# Crystals of space group P3m1 that contain nitrogen: formation energy, density and mean nearest-neighbour distance

This table brings together 13 crystals of space group P3m1 that contain nitrogen and their formation energy, density and mean nearest-neighbour distance. The numbers come from PBEsol calculations run in the unnamed plane-wave code.

| crystal | formation energy (eV/atom) | density (g/cm³) | mean nearest-neighbour distance (Å) |
|---|---|---|---|
| AlB3As3N | 0.28 | 4.62 | 1.9490 |
| GaAs2N3 | 0.36 | 4.63 | 1.9380 |
| Ga2InBi3N6 | 0.30 | 8.26 | 2.1230 |
| In6PN5 | 0.05 | 6.48 | 2.1888 |
| RuW3CN3 | -0.09 | 14.53 | 2.1034 |
| Ga4In8Sb10PN | 0.01 | 5.65 | 2.6156 |
| Ga6PN5 | -0.42 | 5.70 | 1.9798 |
| Al6PN5 | -1.15 | 3.10 | 1.9324 |
| Zr4TaV3C4N4 | -0.70 | 7.66 | 2.1724 |
| In4B2Sb5N | 0.22 | 6.58 | 2.4453 |
| YGaN2 | -0.90 | 5.30 | 2.0198 |
| AlBN2 | -1.05 | 3.35 | 1.6652 |
| TaWCN | -0.71 | 15.44 | 2.1857 |

Looking down the mean nearest-neighbour distance column, the largest value belongs to Ga4In8Sb10PN (2.6156 Å) and the smallest to AlBN2 (1.6652 Å). On the whole, crystals with a larger mean nearest-neighbour distance also have a higher density, though not every pair follows this.

Ga4In8Sb10PN goes against this: its mean nearest-neighbour distance is larger than that of RuW3CN3 (2.6156 Å against 2.1034 Å), yet its density is lower (5.65 g/cm³ against 14.53 g/cm³). In6PN5 and Ga2InBi3N6 also go against the trend: In6PN5 has the larger mean nearest-neighbour distance (2.1888 Å against 2.1230 Å), yet its density of 6.48 g/cm³ is lower than the 8.26 g/cm³ of Ga2InBi3N6. With only one element changing down its group, the mean nearest-neighbour distance climbs steadily: Al6PN5 1.9324 Å, Ga6PN5 1.9798 Å, In6PN5 2.1888 Å. Compare In6PN5 with TaWCN: the mean nearest-neighbour distance is almost equal, 2.1888 Å against 2.1857 Å, while the density is 6.48 g/cm³ against 15.44 g/cm³.